For each of 9 crystals that contain hafnium the table gives Young's modulus, maximum zone-centre phonon frequency without LO shift and bulk modulus from MACE-MPA-0 calculations run in MACE 0.3.16.

```
crystal           structure  Young's modulus (GPa)  max. phonon at Γ, no LO shift (cm⁻¹)  bulk modulus (GPa)
HfRh3Ir3As4            Amm2                   85.7                                290.61              211.23
HfNiSi         half-Heusler                  198.1                                295.20              162.55
BaHfAl4               F-43m                   94.0                                324.54               75.22
HfVC                   Pnma                  126.5                                514.84              138.66
ZrHfNb2O8                Cm                   95.1                                566.25              138.75
Lu4HfSe4O4             C2/m                  104.0                                592.28               78.05
Hf2SnPb3O9             P3m1                  166.7                                739.93              130.42
Ba4Zr2HfSnO12        P4/mmm                  218.3                                757.31              147.21
HfSi2GeO8              Cmm2                  374.1                                894.23              241.39
```

Sorting by maximum zone-centre phonon frequency without LO shift roughly sorts by Young's modulus as well, with higher Young's moduli mostly among crystals of higher maximum zone-centre phonon frequency without LO shift. Not every pair fits. Although the maximum zone-centre phonon frequency without LO shift of ZrHfNb2O8 is higher than that of HfNiSi (566.25 cm⁻¹, 295.20 cm⁻¹), its Young's modulus, 95.1 GPa, is lower than the 198.1 GPa of HfNiSi. The highest Young's modulus belongs to HfSi2GeO8, at 374.1 GPa, and the lowest Young's modulus to HfRh3Ir3As4, at 85.7 GPa.